# Films that contain arsenic and their electron affinity, ionisation energy and minimum direct gap

Here you find calculated electron affinity, ionisation energy and minimum direct gap for 16 films that contain arsenic. The method is HSEsol, and the program is VASP 6.6.1. The crystal structures were relaxed beforehand with another method, PBE.

```
crystal            crystal structure    film  electron affinity (eV)  ionisation energy (eV)  minimum direct gap (eV)
InAs(110)                zinc blende  17.5 Å                   4.431                   5.277                    0.846
Al2AsP(11-20)                    R3m   6.0 Å                   4.984                   5.935                    0.951
GaInSbAs(100)                   Pmm2  10.9 Å                   3.973                   4.990                    1.017
GaAlAs2(11-20)                   R3m   6.1 Å                   4.773                   5.662                    1.070
GaIn2SbAs2(11-20)               P3m1   6.6 Å                   4.383                   5.276                    1.205
GaIn2As3(11-20)                 P3m1  10.7 Å                   4.130                   5.363                    1.233
Al4SbAs2P(11-20)                 R3m  10.2 Å                   4.397                   5.470                    1.448
Al3As2P(11-20)                  P3m1  10.0 Å                   4.478                   5.960                    1.685
Al2SbAs(100)                   P-4m2  19.1 Å                   4.132                   5.384                    1.759
In2SbAs(100)                  Pmn2_1   4.5 Å                   3.603                   5.441                    1.980
AlGa2Sb2As(11-20)               P3m1   4.3 Å                   3.626                   5.566                    2.084
Al5As3P2(11-20)                  R3m   8.0 Å                   4.119                   6.000                    2.147
Ga4InAs5(100)                   Imm2   4.1 Å                   3.518                   5.724                    2.238
AlAs(110)                zinc blende   8.1 Å                   4.083                   5.882                    2.302
AlGa2As3(100)                  I-4m2   4.1 Å                   3.565                   5.883                    2.318
AlIn2AsP2(11-20)                P3m1   4.2 Å                   3.414                   6.000                    2.687
```

Al2AsP(11-20) has the largest electron affinity in the table, with 4.984 eV. AlIn2AsP2(11-20) has the smallest electron affinity, with 3.414 eV. Compare the minimum direct gap and electron affinity columns. Mostly, where the minimum direct gap is larger, the electron affinity is smaller. Take Al3As2P(11-20) and GaInSbAs(100). The minimum direct gap of Al3As2P(11-20) is larger (1.685 eV vs. 1.017 eV), but its electron affinity is larger (4.478 eV vs. 3.973 eV). This goes against the trend. Likewise, AlAs(110) does not follow the trend when set against In2SbAs(100). Its minimum direct gap is larger (2.302 eV versus 1.980 eV). But its electron affinity is larger (4.083 eV versus 3.603 eV).